Results for crystals of two elements: mean nearest-neighbour distance, density and formation energy

Below are calculated values for 16 crystals of two elements. The table gives the mean nearest-neighbour distance, density and formation energy, computed with PET-OMAD-S in UPET 0.3.1. The mean atomic mass is not a result of the calculations. It follows from the formula.

```
crystal,mean nearest-neighbour distance (Å),density (g/cm³),formation energy (eV/atom),mean atomic mass (u)
AuBi4 (Ccce),2.9797,11.87,0.01,207
AuHg3 (Cu3Au type),3.0654,16.28,0.07,200
AuPt (Fd-3m),2.8217,20.49,0.04,196
TaAu2 (I4/mmm),2.8015,18.87,-0.08,192
AgPb3 (Cu3Au type),3.3573,11.32,0.12,182
Nb3Au5 (Im-3m),2.8256,15.10,0.09,158
Rb3Bi2 (C2/c),3.4149,4.97,-0.32,135
AuPd3 (Cmmm),2.7752,14.17,-0.04,129
Al4W5 (P-3m1),2.6177,12.48,0.16,114
Zr2Ag (Cmcm),2.9690,8.03,-0.03,97
Nb3V (Fm-3m),2.7749,8.32,0.05,82
HfTi3 (P-6m2),2.8686,7.42,0.04,81
Ge7Sn (P-43m),2.4922,5.37,0.03,78
Li5Sn2 (R-3m),2.7532,3.69,-0.43,39
Si7Ge (Cm),2.3525,2.75,0.01,34
NaS (P6_3/mmc),2.5190,2.11,-0.85,28
```

The mean nearest-neighbour distance ranges from 2.3525 Å for Si7Ge to 3.4149 Å for Rb3Bi2. The mean nearest-neighbour distance and the mean atomic mass tend to rise together. A larger mean nearest-neighbour distance usually comes with a higher mean atomic mass. Rb3Bi2 and AuPt break the tendency. With 3.4149 Å, Rb3Bi2 has a larger mean nearest-neighbour distance than AuPt, which has 2.8217 Å. Yet the mean atomic mass of Rb3Bi2, 135 u, is lower than that of AuPt, 196 u. Compare AuBi4 (mean nearest-neighbour distance 2.9797 Å, mean atomic mass 207 u) with Zr2Ag (mean nearest-neighbour distance 2.9690 Å, mean atomic mass 97 u). The mean nearest-neighbour distances nearly match, the mean atomic masses do not.